Table of calculated elastic constant C33 and elastic constant C44: crystals that contain nickel

Using LAMMPS 22 Jul 2025 with EAM, we calculated the elastic constant C33 and elastic constant C44 of 10 crystals that contain nickel. The table summarizes the values.

```
crystal    structure  C33 (GPa)  C44 (GPa)
FeCoNiPt        P4mm        167      103.1
FeCo2Ni       I4/mmm        184      108.1
Fe3Co2Ni      P4/mmm        192      120.2
FeCo2Ni3        P4mm        204      112.3
CoNi2Cu         P4mm        217      109.8
Co6NiPt       P4/mmm        217       96.0
Fe5Ni          P-3m1        236       32.6
Co2Ni2Cu        R-3m        305       60.5
Fe3Ni4Pt        R-3m        315       49.3
Fe3NiPdPt       P3m1        328       55.8
```

The highest elastic constant C33 in the table belongs to Fe3NiPdPt (328 GPa), and the lowest belongs to FeCoNiPt (167 GPa). The elastic constant C44 and the elastic constant C33 mostly move in opposite directions. A crystal with a higher elastic constant C44 usually has a lower elastic constant C33.

Comparing FeCo2Ni3 with FeCoNiPt shows an exception. The elastic constant C44 of FeCo2Ni3 is higher (112.3 GPa against 103.1 GPa), while its elastic constant C33 is higher (204 GPa against 167 GPa). In the comparison of Fe3NiPdPt with Fe5Ni, the tendency is broken as well. The elastic constant C44 is 55.8 GPa for Fe3NiPdPt and 32.6 GPa for Fe5Ni, so Fe3NiPdPt has the higher elastic constant C44. The elastic constant C33 of Fe3NiPdPt is still higher, with 328 GPa against 236 GPa. Averaged over the 7 crystals that contain cobalt, the elastic constant C33 is 212 GPa, compared with 293 GPa for the rest.